Substitution energy and density of states near the Fermi level across tungsten-doped crystals

Below are 11 tungsten-doped crystals with their substitution energy and density of states near the Fermi level, calculated with r2SCAN using VASP 6.6.1.

| crystal | crystal structure | defect | substitution energy (eV) | DOS within 0.4 eV of the Fermi level (states/eV per atom) |
|---|---|---|---|---|
| CoSi2 | fluorite | W-doped, cell of 24 atoms | 1.0 | 0.336 |
| ZrC | rock salt | W-doped, cell of 32 atoms | 1.9 | 0.178 |
| Zr2HfTiSi4 | Pm | W-doped, cell of 32 atoms | 2.2 | 0.339 |
| Ta3Au | Pm-3n | W-doped, cell of 32 atoms | 0.5 | 1.055 |
| HfB2 | P6/mmm | W-doped, cell of 24 atoms | 2.9 | 0.152 |
| Ta3Nb | Fm-3m | W-doped, cell of 32 atoms | -0.2 | 1.214 |
| Hf4CN | Cmmm | W-doped, cell of 24 atoms | 1.1 | 0.397 |
| NbSiC2 | P3m1 | W-doped, cell of 32 atoms | 0.8 | 0.305 |
| Ta2Nb3C5 | R-3m | W-doped, cell of 40 atoms | 1.9 | 0.337 |
| Ti2NbMoN4 | P-3m1 | W-doped, cell of 32 atoms | 0.4 | 0.567 |
| VO2 | P4_2/mnm | W-doped, cell of 24 atoms | 0.6 | 0.348 |

As a rule, a higher density of states near the Fermi level comes with a lower substitution energy here, with some exceptions. W-doped Zr2HfTiSi4 and W-doped NbSiC2 go against this. W-doped Zr2HfTiSi4 has the higher density of states near the Fermi level (0.339 states/eV per atom against 0.305 states/eV per atom), yet its substitution energy is higher (2.2 eV against 0.8 eV). In the table, 3 crystals contain tantalum. Their mean density of states near the Fermi level is 0.869 states/eV per atom, compared with 0.328 states/eV per atom for the rest. Each defect is neutral, and any atom that is added or removed comes from or goes to the pure element.